**The formation energy, mean nearest-neighbour distance and minimum direct gap of crystals that contain phosphorus**

I used the unnamed code with HSE06 to calculate the formation energy, mean nearest-neighbour distance and minimum direct gap for 6 crystals that contain phosphorus. The table gives the values I obtained.

\begin{tabular}{lrrrr}
\hline
crystal & structure & formation energy (eV/atom) & mean nearest-neighbour distance (Å) & minimum direct gap (eV) \\
\hline
Al5Sb3P2 & R3m & -0.38 & 2.4896 & 1.0 \\
Ga2In2AsP3 & Pmm2 & -0.39 & 2.4445 & 1.4 \\
Al2Ga4As3P3 & P3m1 & -0.53 & 2.3980 & 1.8 \\
CdGeP2 & I-42d & -0.17 & 2.3942 & 1.7 \\
Cd2SiSnP4 & I-4 & -0.22 & 2.3696 & 2.0 \\
AlSiP3 & Pnma & -0.39 & 2.2527 & 1.9 \\
\hline
\end{tabular}

Crystals with a larger mean nearest-neighbour distance mostly have a smaller minimum direct gap, though this is a tendency and not a strict rule. I noticed at least one case that does not fit. With 2.3980 Å, the mean nearest-neighbour distance of Al2Ga4As3P3 is larger than the 2.3942 Å of CdGeP2, but the minimum direct gap of Al2Ga4As3P3 is larger, at 1.8 eV against 1.7 eV. The mean nearest-neighbour distance ranges from 2.2527 Å for AlSiP3 to 2.4896 Å for Al5Sb3P2.